Crystals of space group P2_1/m: formation energy and volume per atom

Here we look at 10 crystals of space group P2_1/m. For each one, the formation energy and volume per atom were calculated with r2SCAN, using VASP.

```
crystal     formation energy (eV/atom)  volume per atom (Å³)
SnPb2S3                        −0.6003                 26.10
SiGe2P4                         0.1966                 22.81
KClO3                          −0.8323                 16.87
PdPtSi2                        −0.6177                 14.96
TiTaSi2                        −0.6222                 14.93
Cu2PdSn                        −0.1779                 14.77
Ti2Ni2SiGe                     −0.7930                 13.36
In2O3                          −1.7523                 12.18
Hf2VC3                         −0.8939                 11.26
MgCuO2                         −1.8032                  9.83
```

The largest volume per atom in this table is that of SnPb2S3, 26.10 Å³, while the smallest is that of MgCuO2, 9.83 Å³. There is a tendency here: the higher the formation energy, the larger the volume per atom. It does not hold for every pair. Not every pair follows this. The volume per atom of Cu2PdSn (14.77 Å³) is smaller than that of KClO3 (16.87 Å³), even though Cu2PdSn has a higher formation energy, −0.1779 eV/atom against −0.8323 eV/atom.